### Results for point defects in crystals that contain hydrogen: gap between filled and empty levels and maximum shift of a host atom

You'll find 9 point defects in crystals that contain hydrogen listed below together with their gap between filled and empty levels and maximum shift of a host atom, each calculated with PBEsol using GPAW 26.7.0.

```
crystal    crystal structure                                                                      defect  gap between filled and empty levels (eV)  max. shift of a host atom (Å)
BaHCl                 P4/nmm                                                 H vacancy, cell of 23 atoms                                      0.15                          0.029
Sr2H2BrCl               P4mm                                                 H vacancy, cell of 23 atoms                                      0.72                          0.033
CsKMnH6                F-43m                                                 K vacancy, cell of 35 atoms                                      0.00                          0.412
CsRb3H4                Pm-3m                                           Rb interstitial, cell of 33 atoms                                      0.00                          0.707
Cs2HF                   R-3m                                                Cs vacancy, cell of 27 atoms                                      0.00                          0.332
Sr3CaHF7                Amm2                                           Ca interstitial, cell of 25 atoms                                      0.45                          0.313
CsRbH2                  R-3m                                         Rb-on-Cs antisite, cell of 28 atoms                                      2.31                          0.088
RbH                   I4/mmm         Rb vacancy, −2% biaxial strain in the (001) plane, cell of 31 atoms                                      0.00                          0.225
LiH                     R-3m  Li interstitial, −2.4% biaxial strain in the (111) plane, cell of 55 atoms                                      0.00                          0.449
```

The maximum shift of a host atom is largest for the Rb interstitial in CsRb3H4, at 0.707 Å, and smallest for the H vacancy in BaHCl, at 0.029 Å. There is a general tendency for the maximum shift of a host atom to be smaller where the gap between filled and empty levels is larger. The trend breaks down for the Rb-on-Cs antisite in CsRbH2 and the H vacancy in BaHCl. Although the Rb-on-Cs antisite in CsRbH2 has the larger gap between filled and empty levels of the two (2.31 eV and 0.15 eV), its maximum shift of a host atom is larger than that of the H vacancy in BaHCl (0.088 Å and 0.029 Å).